## Computed density and volume per atom for crystals that contain rhodium

For 11 crystals that contain rhodium, the table gives the density and volume per atom. These are calculated values, obtained with PET-MAD-S 1.6 in UPET 0.3.1. The column with the mean atomic mass needs no calculation, since it follows from the formula.

```
crystal             density (g/cm³)  volume per atom (Å³)  mean atomic mass (u)
Rh5B4 (P6_3/mmc)              9.564                10.761                    62
LaRhO3 (Pnma)                 7.673                12.544                    58
Al4NiCuRhRu (Pmm2)            7.032                12.815                    54
Al6Ni3PtRh2 (Pmm2)            7.969                12.830                    62
LaRh2B2C (I4/mmm)             8.153                12.843                    63
LiRh3 (Imm2)                  9.920                13.209                    79
RhRu3 (Cu3Au type)           12.422                13.572                   102
LaRh3B2 (P6/mmm)              9.528                13.630                    78
AlRh (C2/m)                   7.880                13.685                    65
Al2PtRh (P4/mmm)             10.528                13.878                    88
LaRh2Ge2 (I4/mmm)             8.719                18.664                    98
```

The density spans from 7.032 g/cm³ for Al4NiCuRhRu to 12.422 g/cm³ for RhRu3. As a rule, the density is higher where the mean atomic mass is higher, with some exceptions. Compare AlRh and Rh5B4. The mean atomic mass is higher for AlRh (65 u against 62 u), but the density of AlRh is lower (7.880 g/cm³ against 9.564 g/cm³), contrary to the trend. Why is AlRh less dense than Rh5B4 when its atoms are heavier? They take up more room, 13.685 Å³ per atom against 10.761 Å³, and that explains it.